## On the density, band gap and volume per atom of crystals that contain oxygen

Calculated values of the density, band gap and volume per atom are given below for 15 crystals that contain oxygen. They were obtained with r2SCAN+rVV10, using VASP. Unlike the other quantities, the mean atomic mass follows from the formula and is not a calculated result.

| crystal | density (g/cm³) | mean atomic mass (u) | band gap (eV) | volume per atom (Å³) |
|---|---|---|---|---|
| H4CN2O (P-42_1m) | 1.5 | 7.51 | 5.53 | 8.5 |
| CO (zinc blende) | 2.3 | 14.00 | 0.00 | 10.1 |
| CO2 (fluorite) | 3.3 | 14.67 | 0.00 | 7.3 |
| NaInO (P4/mmm) | 5.3 | 51.27 | 0.00 | 16.1 |
| NiAs2O6 (P-31m) | 5.8 | 33.84 | 2.62 | 9.6 |
| SnO (Pbcm) | 6.3 | 67.35 | 1.85 | 17.7 |
| LaAgO3 (P6_3cm) | 6.4 | 58.96 | 0.00 | 15.2 |
| WO3 (P4/ncc) | 7.2 | 57.96 | 1.44 | 13.3 |
| BaRuO3 (cubic perovskite) | 7.3 | 57.28 | 0.00 | 13.0 |
| ZrHfGe2O8 (P422) | 7.4 | 45.25 | 4.21 | 10.2 |
| LuGaO3 (P6_3/mmc) | 7.6 | 58.54 | 1.52 | 12.8 |
| CuBiO2 (P2_1/m) | 8.1 | 76.13 | 0.94 | 15.7 |
| AuO2 (Fmmm) | 8.1 | 76.32 | 0.00 | 15.6 |
| TiBiO3 (cubic perovskite) | 8.3 | 60.97 | 0.00 | 12.1 |
| HgO (P3_221) | 11.2 | 108.29 | 1.35 | 16.1 |

The band gap and the mean atomic mass do not appear to be related in any clear way for the crystals listed here.